The table lists 19 crystals of space group P6_3/mmc. For each, the elastic constant C33, elastic constant C11, elastic constant C13 and shear modulus come from PBEsol calculations run in the unnamed code.

| crystal | C33 (GPa) | C11 (GPa) | C13 (GPa) | shear modulus (GPa) |
|---|---|---|---|---|
| YGaPt2 | 209.09 | 215.9 | 97.7 | 48.0 |
| Ti3AlC2 | 310.89 | 374.6 | 74.2 | 135.4 |
| CaCd2 | 104.50 | 85.8 | 25.9 | 29.5 |
| Ba3BPO3 | 59.33 | 116.9 | 25.7 | 29.9 |
| PaPt3 | 313.98 | 375.9 | 159.8 | 66.3 |
| Sr3BPO3 | 80.88 | 143.5 | 29.5 | 40.2 |
| LuTaN2 | 547.42 | 528.6 | 147.9 | 195.3 |
| HfTiSi | 245.26 | 270.8 | 82.9 | 85.0 |
| Al2Re | 209.08 | 148.5 | 136.0 | 51.2 |
| Ca3BPO3 | 101.81 | 165.7 | 31.8 | 46.5 |
| Ag | 194.30 | 169.1 | 82.5 | 35.4 |
| Zr2InC | 233.11 | 265.9 | 65.2 | 89.1 |
| SrPdP | 106.02 | 159.2 | 41.2 | 34.8 |
| Zr2SnC | 250.26 | 246.8 | 95.4 | 89.9 |
| Nb2SbC | 284.25 | 267.4 | 157.1 | 81.2 |
| GaInSe3 | 112.64 | 82.2 | 35.5 | 16.6 |
| LuAuO2 | 324.04 | 184.8 | 109.8 | 31.4 |
| ThPt3 | 276.80 | 302.7 | 153.6 | 49.8 |
| Ta4SiC3 | 415.99 | 453.0 | 207.8 | 159.4 |

Crystals with a higher elastic constant C11 mostly have a higher shear modulus as well, though not without exceptions. Not every pair follows the tendency. PaPt3 has a higher elastic constant C11 than Zr2SnC (375.9 GPa against 246.8 GPa), yet its shear modulus of 66.3 GPa is lower than the 89.9 GPa of Zr2SnC.